# Computed values of band gap and electron affinity across films that contain mercury

For 10 films that contain mercury, the band gap and electron affinity were calculated with PBEsol using GPAW. The results are collected in the following table. The crystal structures used in these calculations had previously been relaxed with r2SCAN.

\begin{tabular}{lrrrr}
\hline
crystal & crystal structure & film & band gap (eV) & electron affinity (eV) \\
\hline
ZnHg2Te3(010) & Imm2 & 20.6 Å & 0.37 & 4.60 \\
HgSe(10-10) & P3\_121 & 9.8 Å & 1.24 & 4.59 \\
Hg2SeS(11-20) & P3m1 & 6.4 Å & 1.10 & 4.56 \\
HgP4(010) & P2\_1/c & 15.6 Å & 0.48 & 4.40 \\
HgCdTe2(11-20) & R3m & 9.4 Å & 0.96 & 4.18 \\
HgGeS(11-20) & P3m1 & 7.1 Å & 1.13 & 4.15 \\
MgCdHgTe3(010) & Imm2 & 9.2 Å & 1.32 & 3.99 \\
Hg3TeS2(11-20) & P3m1 & 4.4 Å & 1.40 & 3.92 \\
HgPbS2(11-20) & R3m & 8.2 Å & 1.33 & 3.85 \\
Hg2TeS(11-20) & R3m & 4.4 Å & 1.41 & 3.84 \\
\hline
\end{tabular}

A larger band gap mostly goes together with a smaller electron affinity in this table. The tendency does not hold for HgSe(10-10) and HgCdTe2(11-20): with 1.24 eV the band gap of HgSe(10-10) is larger than the 0.96 eV of HgCdTe2(11-20), while the electron affinity of HgSe(10-10), 4.59 eV, is larger than that of HgCdTe2(11-20), 4.18 eV. The mean electron affinity is 4.06 eV for the 5 crystals that contain sulfur and 4.35 eV for all other crystals in the table. At the two ends of the range in electron affinity are Hg2TeS(11-20), with 3.84 eV, and ZnHg2Te3(010), with 4.60 eV.